**Results for crystals of two elements: band gaps**

Using GPAW with PBEsol+D3(BJ), I calculated the band gaps of 8 crystals of two elements, and these are the values. The crystal structures had been relaxed with HSE06+D3 before these calculations. The mean atomic mass requires no calculation beyond the formula itself.

| crystal | structure | mean atomic mass (u) | band gap (eV) |
|---|---|---|---|
| HgI | I4/mmm | 163.7 | 1.70 |
| HgSe | Pnma | 139.8 | 1.13 |
| HgS | P3_221 | 116.3 | 1.59 |
| HgS | Pnma | 116.3 | 1.64 |
| InSe | R-3m | 96.9 | 0.32 |
| InS | R-3m | 73.4 | 0.76 |
| SiSe2 | CdI2 type | 62.0 | 0.46 |
| Se2C | Pbcn | 56.7 | 2.39 |

Across these crystals, the mean atomic mass shows no clear dependence on the band gap. The largest band gap I found is that of Se2C (2.39 eV). The smallest band gap is that of InSe (0.32 eV).

Measured band gaps are usually larger than those calculated with PBEsol+D3(BJ).